# Crystals of three elements: minimum direct gaps

This entry covers 9 crystals of three elements. Their minimum direct gaps come from optB86b-vdW calculations run in VASP. The crystal structures were relaxed with r2SCAN before these calculations. Keep in mind that the mean atomic mass comes straight from the formula, not from the calculations.

```
crystal,minimum direct gap (eV),mean atomic mass (u)
Ge2SiN4 (P2_1/m),2.994,32.8
Cd3SeS2 (Imm2),0.744,80.1
HfGeO4 (I4_1/a),4.489,52.5
Rb2GeF6 (Fm-3m),6.336,39.7
Si3Ge3N8 (Imm2),2.240,29.6
SiGe3O8 (P2/m),2.444,31.2
NaLiS2 (P6_3/mmc),1.427,23.5
Zn5Te2Se3 (R3m),0.468,81.9
HfPbO3 (Amm2),2.875,86.7
```

In this table, the mean atomic mass and the minimum direct gap show no clear relation. Splitting the table helps here: 5 crystals contain germanium, with a mean minimum direct gap of 3.701 eV, against 1.379 eV for the others.